## On the minimum direct gaps of crystals that contain potassium

In this table you will find 8 crystals that contain potassium. I computed their minimum direct gaps with PBEsol, running VASP. The column with the mean atomic mass needs no calculation, since the formula already fixes it.

```
crystal    structure  mean atomic mass (u)  minimum direct gap (eV)
KNa4CuSb2       R-3m                 54.77                     0.97
KScHf2O6      P4/mmm                 53.70                     2.12
K2YCuI6        Fm-3m                 99.20                     2.22
KY2AgO4         C2/m                 48.60                     2.48
CsKICl        P4/mmm                 83.59                     3.93
K3Na2Cl5        Immm                 34.05                     4.93
RbK2Cl3       I4/mmm                 45.00                     4.99
KBO2           Fd-3m                 20.48                     5.80
```

The minimum direct gap ranges from 0.97 eV for KNa4CuSb2 up to 5.80 eV for KBO2. If I compare two crystals from the table, the one with the larger minimum direct gap more often than not has the lower mean atomic mass. I would point to K2YCuI6 and KNa4CuSb2 as a case that goes against this. Although K2YCuI6 has the larger minimum direct gap (2.22 eV, compared with 0.97 eV), its mean atomic mass (99.20 u) is higher than that of KNa4CuSb2 (54.77 u). Splitting the table into the 3 crystals that contain chlorine and the rest, I find mean values of minimum direct gap of 4.62 eV and 2.72 eV.